## The band gap on the k-point mesh and maximum atomic spin moment of crystals that contain fluorine

For 13 crystals that contain fluorine, the following table gives the band gap on the k-point mesh and maximum atomic spin moment as calculated with r2SCAN in VASP 6.6.1. Before these calculations, all structures were relaxed with PBE+U. Gaps under 0.1 eV are given as zero. Keep in mind that the mean atomic mass column is taken from the formula, not from the calculations.

```
crystal      structure  gap on the k-point mesh (eV)  mean atomic mass (u)  max. spin moment of an atom (μB)
V2AgF8          P2_1/c                           0.0                  32.9                              1.56
CsNiF3        P6_3/mmc                           3.2                  49.7                              1.74
Rb2Ni3GeF12       R-3m                           2.5                  36.0                              1.76
CsZnNiF6          Imma                           0.4                  41.2                              2.18
NaCoF3            Pnma                           1.9                  27.8                              2.74
CoSO4F            C2/c                           0.8                  24.9                              3.11
MnAgF5            Immm                           0.0                  36.8                              3.33
K2NaFe2F7         Ccce                           1.3                  28.8                              3.67
MgCdFeF6          C2/c                           0.4                  34.1                              3.70
RbFe2F5           Imma                           0.5                  36.5                              3.73
RbKFeF5           C2/m                           2.8                  34.4                              4.25
Rb2VFeF8          P2/c                           0.5                  35.8                              4.25
Cs4MnFe3F12       R-3m                           0.7                  49.1                              4.61
```

We looked for a connection between the mean atomic mass and the maximum atomic spin moment in these data, but there is no clear one. Compare Rb2Ni3GeF12 with RbFe2F5: the mean atomic mass is almost equal, 36.0 u against 36.5 u, while the maximum atomic spin moment is 1.76 μB against 3.73 μB.